For 12 crystals that contain titanium, the density of states near the Fermi level and degree of spin polarisation near the Fermi level were calculated with PBEsol using VASP. The results are collected in the following table. The crystal structures used in these calculations had previously been relaxed with PBE.

| crystal | structure | DOS within 0.2 eV of the Fermi level (states/eV per atom) | degree of spin polarisation (%) |
|---|---|---|---|
| YTiAl2O6 | P4/mmm | 0.3 | 99.88 |
| TiAl2Rh | I4/mmm | 0.9 | 77.56 |
| CeTi2Sn2Sb | P4mm | 2.3 | 49.27 |
| Y2TiAlO6 | Fm-3m | 0.4 | 47.59 |
| CeTi2Ge2Sb | P4mm | 1.9 | 41.74 |
| CeTi2Si2Sb | P4mm | 1.8 | 35.76 |
| TiCo | CsCl type | 1.0 | 29.70 |
| TiAlCoPt | Pmmm | 0.7 | 26.89 |
| Ti2CrN3 | Immm | 0.4 | 17.91 |
| TiCrN2 | P3m1 | 0.7 | 17.84 |
| ZrTiCrN3 | Imm2 | 0.4 | 17.00 |
| TiCrS2 | P-3m1 | 0.8 | 10.72 |

The density of states near the Fermi level and the degree of spin polarisation near the Fermi level do not appear to be related in any systematic way here. Along the series CeTi2Si2Sb 35.76 %, CeTi2Ge2Sb 41.74 %, CeTi2Sn2Sb 49.27 %, in which a single element is exchanged for the one below it in its group, the degree of spin polarisation near the Fermi level becomes larger at each step.

Calculations of this kind do not establish whether all of these crystals can be synthesised, and some of them exist only on paper.